Calculated distance to the site's neighbours, change in volume per atom and maximum gap near the Fermi level of fluorine-doped crystals that contain oxygen

The table below lists the distance to the site's neighbours, change in volume per atom and maximum gap near the Fermi level of 8 fluorine-doped crystals that contain oxygen, all calculated with PBEsol in the unnamed plane-wave code.

```
crystal    crystal structure                     defect  mean distance to neighbours (Å)  change in volume (%)  max. gap near the Fermi level (eV)
GaCuO2              P6_3/mmc  F-doped, cell of 32 atoms                           2.0900                 2.183                                 0.5
ZnO                 wurtzite  F-doped, cell of 36 atoms                           2.1710                 1.695                                 0.6
SrTiO3                I4/mcm  F-doped, cell of 40 atoms                           2.1055                 0.643                                 2.1
TiO2                P4_2/mnm  F-doped, cell of 24 atoms                           2.1394                 1.161                                 2.1
GeO2                  P3_121  F-doped, cell of 27 atoms                           1.9367                 2.841                                 2.9
LiNbO3                   R3c  F-doped, cell of 40 atoms                           2.2053                 0.689                                 3.0
Ba2LaTaO6                R-3  F-doped, cell of 30 atoms                           2.2718                 0.777                                 3.7
La2O3                  P-3m1  F-doped, cell of 30 atoms                           2.4740                 0.433                                 3.8
```

The distance to the site's neighbours and the maximum gap near the Fermi level tend to rise together: a larger distance to the site's neighbours mostly goes with a larger maximum gap near the Fermi level. The trend does not hold for F-doped ZnO and F-doped GeO2. Although the distance to the site's neighbours of F-doped ZnO is larger (2.1710 Å against 1.9367 Å), its maximum gap near the Fermi level of 0.6 eV is smaller than the 2.9 eV of F-doped GeO2. Although F-doped GaCuO2 and F-doped SrTiO3 are almost matched in distance to the site's neighbours (2.0900 Å versus 2.1055 Å), they are well apart in maximum gap near the Fermi level (0.5 eV versus 2.1 eV). For the maximum gap near the Fermi level, the extremes are F-doped La2O3 (3.8 eV) and F-doped GaCuO2 (0.5 eV), the former being the largest and the latter the smallest.